Calculated bulk modulus, Young's modulus, maximum zone-centre phonon frequency without LO shift and formation energy for crystals that contain tungsten

The numbers in this table are calculated, not measured: bulk modulus, Young's modulus, maximum zone-centre phonon frequency without LO shift and formation energy for 7 crystals that contain tungsten, from PET-OMat-S runs in UPET.

```
crystal	structure	bulk modulus (GPa)	Young's modulus (GPa)	max. phonon at Γ, no LO shift (cm⁻¹)	formation energy (eV/atom)
TiCuW	P4/nmm	176.87	208.2	279.6	-0.13
Ti2CuW	P4/mmm	142.79	121.6	289.9	-0.07
Ta2MnCrW2	C2/m	232.53	209.7	343.8	-0.05
WMoSi2Ge2	Amm2	180.85	329.0	352.3	-0.19
Co3W3SiGe2	P-62m	235.36	281.7	392.0	-0.07
W2Si3Ge	P2/m	201.32	354.8	406.4	-0.21
W3MoSi8	P2/m	211.24	380.6	428.6	-0.37
```

Roughly speaking, Young's modulus runs against formation energy: a higher formation energy mostly goes with a lower Young's modulus. Compare Ta2MnCrW2 with Ti2CuW: formation energy is −0.05 eV/atom and −0.07 eV/atom, Young's modulus is 209.7 GPa and 121.6 GPa. So Ta2MnCrW2 has the higher formation energy but the higher Young's modulus. The formation energy runs from −0.37 eV/atom for W3MoSi8 up to −0.05 eV/atom for Ta2MnCrW2. On average, the formation energy is −0.21 eV/atom for the 4 crystals that contain silicon and −0.08 eV/atom for the others.